The table below gives the net spin moments per atom of 13 crystals of four elements, as calculated with PBEsol in CP2K 2026.2. The column of mean atomic mass is derived from the chemical formulae rather than from the calculations.

| crystal | structure | net moment per atom (μB) | mean atomic mass (u) |
|---|---|---|---|
| SrMnSeO6 | P312 | 0.33 | 35 |
| InNi2SbO6 | R3 | 0.40 | 45 |
| SrMnWO6 | P312 | 0.33 | 47 |
| HfTi2TaO8 | C2/m | 0.07 | 49 |
| Fe2SnPbO6 | P4/mmm | 0.66 | 53 |
| Ta2NbMoO8 | P-1 | 0.00 | 57 |
| ZrHfCrN3 | P3m1 | 0.00 | 61 |
| Ba2TaFeO6 | P4/mmm | 0.43 | 61 |
| CoAg2SnS4 | I-42m | 0.00 | 65 |
| CsCuBrCl2 | Cmcm | 0.20 | 69 |
| Cr2CuTe2S2 | Cm | 0.75 | 70 |
| Co2CuAg3Sn2 | Amm2 | 0.34 | 93 |
| TiGa2InSb4 | Pmm2 | 0.12 | 99 |

The net spin moment per atom and the mean atomic mass do not appear to be related in any systematic way here. Whether each of these crystals can actually be prepared is not established by such calculations. Some are known only as theoretical structures.